Results for crystals of space group R-3m: formation energy and density

Listed below are 9 crystals of space group R-3m together with their formation energy and density. These values were obtained from r2SCAN calculations in GPAW 26.7.0. The mean atomic mass is not a calculated result. It follows directly from the chemical formula.

```
crystal    formation energy (eV/atom)  mean atomic mass (u)  density (g/cm³)
Rh3Si2Se2                       -0.19                  74.7            7.603
Zn2SbBr                         -0.22                  83.1            5.869
AlNi                            -0.40                  42.8            5.817
MgPt                            -0.60                 109.7           11.270
NaTlSe2                         -0.67                  96.3            6.297
NaCrSe2                         -1.11                  58.2            4.667
ScTlSe2                         -1.46                 101.8            6.480
Ca3As2O8                        -2.43                  30.6            4.013
NaBiF4                          -2.67                  51.3            5.708
```

The data indicate that mean atomic mass and density tend to increase together. A higher mean atomic mass is mostly accompanied by a higher density. One exception is NaTlSe2, compared with Rh3Si2Se2. Although the mean atomic mass of NaTlSe2 is higher (96.3 u against 74.7 u), its density (6.297 g/cm³) is lower than that of Rh3Si2Se2 (7.603 g/cm³). Heavier atoms would by themselves make NaTlSe2 denser than Rh3Si2Se2. They occupy more space, however (25.400 Å³ per atom against 16.313 Å³), and this accounts for its lower density. Another case of this kind is found in NaCrSe2 and AlNi. The mean atomic mass of NaCrSe2, 58.2 u, is higher than that of AlNi, 42.8 u. Nevertheless, the density of NaCrSe2 (4.667 g/cm³) is lower than that of AlNi (5.817 g/cm³). NaCrSe2 is less dense than AlNi although its atoms are heavier. The reason is that they take up more room, with a volume per atom of 20.719 Å³ against 12.229 Å³. The highest density in the table belongs to MgPt (11.270 g/cm³). The lowest belongs to Ca3As2O8 (4.013 g/cm³).